Using SCAN calculations run in VASP, the formation energy and lattice parameter a were determined for 8 crystals of space group Pm-3m that contain nitrogen. The results are shown below.

```
crystal  formation energy (eV/atom)   a (Å)
Ti3VN4                       -1.817  4.2264
TiV3N4                       -1.379  4.1270
V4CN3                        -0.987  4.1109
Nb4CN3                       -0.881  4.4580
Ta4CN3                       -0.840  4.4000
ZnNi3N                       -0.166  3.7122
Cr3GaN                       -0.109  3.7871
ZnCd3N                        0.535  4.5623
```

Comparing the formation energy with the lattice parameter a across the table reveals no clear trend. No steady rise or fall of the lattice parameter a is seen in V4CN3 4.1109 Å, Nb4CN3 4.4580 Å, Ta4CN3 4.4000 Å, a series whose members differ only in one element taken from successive rows of the same group.